**The band gap and effective electron mass of crystals of three elements as calculated**

The table below lists the band gap and effective electron mass of 18 crystals of three elements, as I calculated them with r2SCAN+D3(BJ) in GPAW. I had relaxed the crystal structures with PBE+D3(BJ) before these calculations. Unlike the other columns, the mean atomic mass comes from the formula, not from the calculations.

```
crystal	band gap (eV)	electron mass (mₑ)	mean atomic mass (u)
HgPbTe2 (R3m)	0.4	0.254	165.75
HgPbSe2 (R3m)	0.7	0.614	141.43
LiBiI4 (C2/m)	2.3	0.495	120.59
HgPbS2 (R3m)	0.7	0.238	117.98
SnPbBr6 (R3)	1.9	1.228	100.67
LiBiBr4 (C2/m)	2.8	0.581	89.26
AuSbO2 (P4mm)	0.5	0.286	87.68
BiClO (P4/nmm)	3.0	0.369	86.81
Ga2TeSe (P-6m2)	0.6	0.110	86.50
GaInSe2 (C2/m)	1.0	0.208	85.62
CdHgCl4 (P-4m2)	2.4	0.331	75.80
GaCuBr4 (P2/m)	0.4	1.133	75.48
CdSn3O4 (P4mm)	0.4	0.920	66.57
CdSnO2 (P4mm)	0.7	0.375	65.78
K3HI2 (P4/mmm)	4.0	0.777	62.02
CuAgCl2 (P-4m2)	0.9	0.306	60.58
ZnSiN2 (R3m)	1.1	0.254	30.37
Al2PN (P-6m2)	0.8	0.162	24.74
```

There is no clear tendency linking the effective electron mass with the band gap among these crystals. In the series HgPbS2 0.238 mₑ, HgPbSe2 0.614 mₑ, HgPbTe2 0.254 mₑ, only one element changes, but the effective electron mass neither rises nor falls all the way. With an effective electron mass of 0.369 mₑ for BiClO and 0.375 mₑ for CdSnO2, the two are close in effective electron mass. Their band gap, however, is 3.0 eV and 0.7 eV.